For 10 crystals that contain iron, the density and Fermi velocity given below were calculated with PBEsol using VASP.

| crystal | structure | density (g/cm³) | mean Fermi velocity (×10⁵ m/s) |
|---|---|---|---|
| CdFeTeSe | R3m | 5.812 | 1.373 |
| VFe2Sn | Heusler | 9.094 | 1.430 |
| CrFeN2 | P-4m2 | 5.921 | 1.898 |
| FeNiSbI | P3m1 | 8.494 | 2.279 |
| MnFeCoNi | P4mm | 9.165 | 2.586 |
| Fe2Pt | CdI2 type | 13.073 | 2.790 |
| Fe2Ni | P-3m1 | 8.592 | 2.866 |
| FeNiPdPt | R3m | 13.192 | 3.459 |
| FePt3 | C2/m | 18.576 | 3.465 |
| InFeCo2 | P4/mmm | 9.371 | 4.756 |

The Fermi velocity is highest for InFeCo2, with 4.756 ×10⁵ m/s, and lowest for CdFeTeSe, with 1.373 ×10⁵ m/s. In most pairs of crystals, the one whose density is higher also has the higher Fermi velocity. Take VFe2Sn and FeNiSbI. The density of VFe2Sn is higher, 9.094 g/cm³ against 8.494 g/cm³, but its Fermi velocity, 1.430 ×10⁵ m/s, is lower than that of FeNiSbI, 2.279 ×10⁵ m/s.